### Change in volume per atom and substitution energy of point defects in crystals that contain oxygen

For 10 point defects in crystals that contain oxygen, the change in volume per atom and substitution energy were calculated with PET-MAD-S 1.6, using UPET. The results are given in the following table.

```
crystal	crystal structure	defect	change in volume (%)	substitution energy (eV)
Ba2AlSbO6	Fm-3m	Cd-doped, cell of 40 atoms	4.27	6.0
SiGeO4	Cmmm	Ga-doped, cell of 48 atoms	1.89	4.0
Ba2LiOsO6	Fm-3m	Sb-doped, cell of 40 atoms	1.51	-0.5
IrO2	rutile	Pt-doped, cell of 24 atoms	0.38	1.2
LiNb3O8	Cmcm	Zn-doped, cell of 48 atoms	0.18	1.8
MgO	wurtzite	Ga-doped, cell of 36 atoms	0.17	2.8
Ba2ZrTiO6	Fm-3m	Rb-doped, cell of 40 atoms	-0.07	3.8
ZrSO	P4/nmm	Sc-doped, cell of 24 atoms	-0.16	0.6
Re3MoO12	Pmmm	V-doped, cell of 32 atoms	-0.17	-1.6
HfSnO4	Cmmm	Sb-doped, cell of 24 atoms	-0.42	7.3
```

In this table the change in volume per atom and the substitution energy show no clear relation.

Energies are stated for neutral defects, where atoms are exchanged with the pure elements.